**Calculated outward shift of the neighbours and maximum gap near the Fermi level for aluminium vacancies**

The following table gives the outward shift of the neighbours and maximum gap near the Fermi level for 8 aluminium vacancies. The values are results of PBEsol calculations run in the unnamed code.

```json
[
  {"crystal": "Al3GaO6", "crystal structure": "Cm", "defect": "Al vacancy (site 1 of 3), cell of 29 atoms", "mean outward shift of neighbours (Å)": 0.2, "max. gap near the Fermi level (eV)": 3.882},
  {"crystal": "ScAlGa2O6", "crystal structure": "R3", "defect": "Al vacancy, cell of 39 atoms", "mean outward shift of neighbours (Å)": 0.2, "max. gap near the Fermi level (eV)": 3.635},
  {"crystal": "LiAl10CuO16", "crystal structure": "P2/m", "defect": "Al vacancy (site 2 of 5), cell of 27 atoms", "mean outward shift of neighbours (Å)": 0.2, "max. gap near the Fermi level (eV)": 3.178},
  {"crystal": "Al2GaN3", "crystal structure": "P3m1", "defect": "Al vacancy (site 1 of 4), cell of 47 atoms", "mean outward shift of neighbours (Å)": 0.2, "max. gap near the Fermi level (eV)": 1.603},
  {"crystal": "AlAs", "crystal structure": "wurtzite", "defect": "Al vacancy, cell of 71 atoms", "mean outward shift of neighbours (Å)": -0.2, "max. gap near the Fermi level (eV)": 1.451},
  {"crystal": "NaLiAl2Se4", "crystal structure": "C222_1", "defect": "Al vacancy (site 1 of 2), cell of 31 atoms", "mean outward shift of neighbours (Å)": -0.2, "max. gap near the Fermi level (eV)": 1.229},
  {"crystal": "Al2Ga3As5", "crystal structure": "R3m", "defect": "Al vacancy (site 1 of 2), cell of 39 atoms", "mean outward shift of neighbours (Å)": -0.2, "max. gap near the Fermi level (eV)": 0.602},
  {"crystal": "AlIn2As2P", "crystal structure": "Imm2", "defect": "Al vacancy, cell of 29 atoms", "mean outward shift of neighbours (Å)": -0.2, "max. gap near the Fermi level (eV)": 0.526}
]
```

The data suggest that outward shift of the neighbours and maximum gap near the Fermi level are linked, in the sense that a larger maximum gap near the Fermi level is mostly found together with a larger outward shift of the neighbours. The largest maximum gap near the Fermi level in the table belongs to the Al vacancy in Al3GaO6 (3.882 eV), whereas the smallest maximum gap near the Fermi level is found for the Al vacancy in AlIn2As2P (0.526 eV).